### Computed work function and density of states near the Fermi level in films with (010) faces

This table holds 11 films with (010) faces. The work function and density of states near the Fermi level shown for each were calculated with r2SCAN in the unnamed code. The crystal structures come from an earlier relaxation with PBEsol.

```
crystal,crystal structure,film,work function (eV),DOS within 0.2 eV of the Fermi level (states/eV per atom)
NbSn2(010),Fddd,7.4 Å,4.1,0.630
PtSi(010),Pnma,3.6 Å,5.2,0.575
CoTe2(010),Pnnm,18.6 Å,4.8,0.556
NiPdGe2(010),Pmc2_1,6.0 Å,4.2,0.507
W3Si4Ge2(010),C2/m,9.2 Å,4.4,0.464
RuWO4(010),Cmmm,13.7 Å,5.3,0.393
Hf2TiNbC4(010),C2/m,6.4 Å,3.4,0.372
NiPtGe2(010),P2_1/c,14.8 Å,4.7,0.360
Zr2HfN3(010),C2/m,14.4 Å,3.1,0.345
HfPtSi2(010),Pmn2_1,17.1 Å,3.8,0.311
NiPdSi(010),Amm2,16.9 Å,4.9,0.297
```

Of all entries, NbSn2(010) has the highest density of states near the Fermi level, at 0.630 states/eV per atom, and NiPdSi(010) the lowest, at 0.297 states/eV per atom. The work function and density of states near the Fermi level columns show no clear relation to each other. Among the 3 crystals that contain hafnium, the density of states near the Fermi level averages 0.343 states/eV per atom. The remaining crystals average 0.473 states/eV per atom.